**Calculated work function and density of states near the Fermi level of films that contain nickel**

The table lists the work function and density of states near the Fermi level of 9 films that contain nickel, calculated with vdW-DF-cx in SIESTA. Before these calculations, all structures had been relaxed with PBEsol.

```
crystal        crystal structure    film  work function (eV)  DOS within 0.2 eV of the Fermi level (states/eV per atom)
Fe5CoNi2(010)               Cmm2   3.8 Å                 4.7                                                      1.169
FeNi(100)                 P4/nmm   6.1 Å                 4.1                                                      1.126
NiMo(101)                 P4/mmm  12.8 Å                 4.7                                                      1.004
FeNiB(010)                  Ima2  10.0 Å                 3.7                                                      0.788
Zr2NiPt(010)                Amm2   5.1 Å                 3.4                                                      0.771
Al4Ni3(001)                 C2/m  13.5 Å                 4.2                                                      0.524
Al3Ni(11-20)                R-3m   7.0 Å                 4.1                                                      0.506
BeNi(110)              CsCl type   9.1 Å                 5.2                                                      0.429
Al2Ni(100)                  Immm   4.7 Å                 4.3                                                      0.376
```

The highest density of states near the Fermi level in the table belongs to Fe5CoNi2(010) (1.169 states/eV per atom), the lowest to Al2Ni(100) (0.376 states/eV per atom). The density of states near the Fermi level does not follow the work function in any clear way here. The mean density of states near the Fermi level is 1.028 states/eV per atom among the 3 crystals that contain iron and 0.602 states/eV per atom among the others.